The change in volume per atom and distance to the site's neighbours of point defects in crystals that contain copper as calculated

This table holds calculated change in volume per atom and distance to the site's neighbours for 11 point defects in crystals that contain copper. I ran the calculations in LAMMPS 22 Jul 2025 at the EAM level.

```
crystal    crystal structure                      defect  change in volume (%)  mean distance to neighbours (Å)
CoCu5                  P-3m1                      20% Pd                   5.8                            2.635
CoCu3                   Cmcm                    8.33% Au                   2.6                            2.594
Cu3Pt             Cu3Au type                    11.1% Fe                  -0.4                            2.525
CoCu                   P-3m1                    8.33% Ag                   2.4                            2.593
CuPt                    R-3m                    12.5% Ag                   2.9                            2.679
Fe2Co3Cu3              P-4m2                    16.7% Ni                  -0.1                            2.531
CuPd               CsCl type                    6.25% Pt                   0.3                            2.634
CoCu2                 I4/mmm                      10% Fe                   0.1                            2.535
CoCu4                   C2/m                    12.5% Ni                  -0.8                            2.539
Ni7Cu                  Fm-3m  Al-doped, cell of 32 atoms                   1.1                            2.543
Co2Cu                   P2/m                      25% Pd                   2.9                            2.560
```

No crystal here has a change in volume per atom above that of CoCu5 with 20% Pd (5.8 %) or below that of CoCu4 with 12.5% Ni (-0.8 %). Crystals with a larger distance to the site's neighbours mostly have a larger change in volume per atom as well. One deviation concerns CuPd with 6.25% Pt and Co2Cu with 25% Pd: with 2.634 Å against 2.560 Å, CuPd with 6.25% Pt has the larger distance to the site's neighbours, yet its change in volume per atom, 0.3 %, is smaller than the 2.9 % of Co2Cu with 25% Pd. A similar distance to the site's neighbours does not mean a similar change in volume per atom here: CoCu5 with 20% Pd (2.635 Å) and CuPd with 6.25% Pt (2.634 Å) have a change in volume per atom of 5.8 % and 0.3 %.